The effective hole mass, effective electron mass and minimum direct gap of crystals that contain magnesium

We calculated the effective hole mass, effective electron mass and minimum direct gap for 8 crystals that contain magnesium with AM05 in SIESTA, and the results are listed below. The crystal structures themselves come from an earlier relaxation with PBEsol, a separate method.

| crystal | structure | hole mass (mₑ) | electron mass (mₑ) | minimum direct gap (eV) |
|---|---|---|---|---|
| MgTiSb2S6 | R3 | 0.61 | 1.2 | 0.80 |
| MgTiBi2S6 | R3 | 0.67 | 1.1 | 0.88 |
| Mg2SiGeO6 | Cc | 2.34 | 0.4 | 3.44 |
| MgAlGaO4 | Imma | 1.63 | 0.3 | 3.93 |
| Mg3Cd3Se2S4 | Cm | 0.50 | 0.3 | 0.66 |
| Mg4TeSe2S | P3m1 | 0.52 | 0.2 | 1.56 |
| MgZn3O4 | P3m1 | 0.80 | 0.2 | 1.29 |
| MgZn7O8 | Amm2 | 0.54 | 0.2 | 1.13 |

Of all the crystals in the table, MgAlGaO4 has the largest minimum direct gap, 3.93 eV, and Mg3Cd3Se2S4 has the smallest, 0.66 eV. As a general tendency, the minimum direct gap is larger where the effective hole mass is larger. Here is one case that does not fit: the effective hole mass is 0.67 mₑ for MgTiBi2S6 and 0.52 mₑ for Mg4TeSe2S, while the minimum direct gap is 0.88 eV for MgTiBi2S6 and 1.56 eV for Mg4TeSe2S, so MgTiBi2S6 has the smaller minimum direct gap of the two. The 4 crystals that contain sulfur have a mean minimum direct gap of 0.98 eV. For the others, the mean is 2.45 eV. Keep in mind that calculations like these don't tell us whether all of these crystals can actually be made. Some of them exist only on paper.